## Calculated band gap, ionisation energy and electron affinity of films that contain scandium

For 14 films that contain scandium, the table gives the band gap, ionisation energy and electron affinity as obtained from LDA calculations carried out with CP2K 2026.2. These calculations start from structures relaxed with PBE, not with the method used for the properties themselves.

```
crystal          crystal structure    film  band gap (eV)  ionisation energy (eV)  electron affinity (eV)
ScAlO3(001)                   C2/m   6.4 Å           3.74                    6.66                     2.9
Cs2KScCl6(110)               Fm-3m  11.7 Å           3.52                    6.72                     3.2
ScHO2(010)                    Pnma   4.9 Å           3.35                    5.59                     2.2
ScGaO3(11-20)                  R-3   5.2 Å           2.69                    6.90                     4.2
ScInO3(0001)                   R-3   9.7 Å           2.67                    6.66                     4.0
ScAl3N4(010)                    Cm   6.5 Å           2.55                    5.28                     2.7
ScGaN2(11-20)                 P3m1  10.2 Å           1.82                    4.66                     2.8
Sc2AlN3(10-10)               P-3m1   5.4 Å           1.75                    5.31                     3.6
ScZnInO4(11-20)                R3m   8.6 Å           1.62                    5.77                     4.1
Sc4InN5(001)                  I4/m   4.5 Å           1.39                    4.33                     2.9
YSc2AlN4(11-20)                R3m   6.4 Å           1.22                    3.82                     2.6
Y2Sc2InN5(110)              I4/mmm   4.8 Å           0.96                    3.75                     2.8
Sc2InN3(10-10)               P-3m1  11.2 Å           0.36                    4.13                     3.8
Sc5AlN6(100)                  C2/m   6.7 Å           0.36                    3.70                     3.3
```

If we separate the 8 crystals that contain nitrogen from the others, their mean band gap is 1.30 eV against 2.93 eV. If the crystals are compared in pairs, the one with the larger band gap mostly has the higher ionisation energy too. The trend does not hold for ScAl3N4(010) and ScZnInO4(11-20). With 2.55 eV, ScAl3N4(010) has the larger band gap (against 1.62 eV for ScZnInO4(11-20)), but its ionisation energy is lower: 5.28 eV against 5.77 eV.